**Computed volume per atom and density of crystals that contain titanium**

Here are 10 crystals that contain titanium with their volume per atom and density, calculated with PBE using VASP.

<table>
<tr><th>crystal</th><th>volume per atom (Å³)</th><th>density (g/cm³)</th></tr>
<tr><td>Ti3NiSi4 (Pmc2_1)</td><td>14.4</td><td>4.545</td></tr>
<tr><td>TiTaNbAl9 (Fmm2)</td><td>16.0</td><td>4.895</td></tr>
<tr><td>SrZrTi2O6 (P4/mmm)</td><td>11.8</td><td>5.212</td></tr>
<tr><td>CsLaTi2O6 (P4/mmm)</td><td>12.9</td><td>5.985</td></tr>
<tr><td>TiGe3 (Pm-3n)</td><td>17.4</td><td>6.357</td></tr>
<tr><td>HfTiV4H8 (I-4)</td><td>7.9</td><td>6.588</td></tr>
<tr><td>Ti3Mo3SiGe2 (P-62m)</td><td>15.6</td><td>7.144</td></tr>
<tr><td>Hf3Ti5N8 (Pmmm)</td><td>10.5</td><td>8.761</td></tr>
<tr><td>Ti2Ta2NbCo5 (P4/mmm)</td><td>13.7</td><td>10.233</td></tr>
<tr><td>TiCu2W (P4mm)</td><td>14.3</td><td>10.435</td></tr>
</table>

The largest volume per atom belongs to TiGe3 (17.4 Å³), while HfTiV4H8 has the smallest (7.9 Å³). As far as this table goes, knowing the volume per atom tells you little about the density.

For reference, the density follows from the mean atomic mass over the volume per atom, and a factor of 1.6605 converts u per Å³ into g/cm³. With 14.4 Å³ for Ti3NiSi4 and 14.3 Å³ for TiCu2W, the volume per atom is close, but the density comes out at 4.545 g/cm³ and 10.435 g/cm³ respectively.